Computed density of states near the Fermi level, change in volume per atom and distance to the site's neighbours for point defects in crystals that contain tantalum

We calculated the density of states near the Fermi level, change in volume per atom and distance to the site's neighbours of 12 point defects in crystals that contain tantalum using PBEsol as implemented in VASP, and the results are collected in the following table.

```
crystal     crystal structure                                            defect  DOS within 0.4 eV of the Fermi level (states/eV per atom)  change in volume (%)  mean distance to neighbours (Å)
Mg2ScTa                  Pmm2                                            25% Nb                                                      0.939                   0.1                            3.053
Ti3TaSi4                 Pmmm                                          16.7% Hf                                                      0.571                   2.7                            2.835
Ti2TaAl5               P4/mmm                        Nb-doped, cell of 32 atoms                                                      0.515                   0.0                            2.812
ScTaGe2Te2               P4mm                        Si-doped, cell of 24 atoms                                                      0.320                  −0.5                            2.723
TaNbRu2                P4/mmm  12.5% W, −0.8% biaxial strain in the (001) plane                                                      0.847                   0.1                            2.643
Ta3NiSi4                   Pm                                            25% As                                                      0.473                   4.7                            2.630
TiTaAl2Ru2               Pmm2                                          12.5% Co                                                      0.564                  −0.9                            2.594
TaNb4N5                  Amm2                                            10% Cl                                                      0.235                   4.4                            2.352
HfTa2NbN4               P-6m2                        Zr-doped, cell of 32 atoms                                                      0.234                   0.2                            2.258
Ta3Nb2C5                 R-3m                                           6.67% B                                                      0.330                   0.6                            2.250
ScTaC2                   R-3m                        Nb-doped, cell of 28 atoms                                                      0.163                   0.0                            2.217
Ti2Ta3C5                 C2/m                                          16.7% Nb                                                      0.300                   0.0                            2.212
```

- The density of states near the Fermi level and the distance to the site's neighbours tend to increase together, so that crystals whose density of states near the Fermi level is higher mostly show a larger distance to the site's neighbours.
- For TiTaAl2Ru2 with 12.5% Co and Si-doped ScTaGe2Te2 the tendency does not hold. With 0.564 states/eV per atom, the density of states near the Fermi level of TiTaAl2Ru2 with 12.5% Co is higher than the 0.320 states/eV per atom of Si-doped ScTaGe2Te2, yet its distance to the site's neighbours, 2.594 Å, is smaller than 2.723 Å.
- A further exception concerns TaNbRu2 with 12.5% W and Nb-doped Ti2TaAl5: although TaNbRu2 with 12.5% W has the higher density of states near the Fermi level (0.847 states/eV per atom against 0.515 states/eV per atom), its distance to the site's neighbours of 2.643 Å is smaller than the 2.812 Å found for Nb-doped Ti2TaAl5.
- Averaged over the 3 crystals that contain carbon, the density of states near the Fermi level is 0.264 states/eV per atom, compared with 0.522 states/eV per atom for the others.
- The density of states near the Fermi level is highest for Mg2ScTa with 25% Nb (0.939 states/eV per atom) and lowest for Nb-doped ScTaC2 (0.163 states/eV per atom).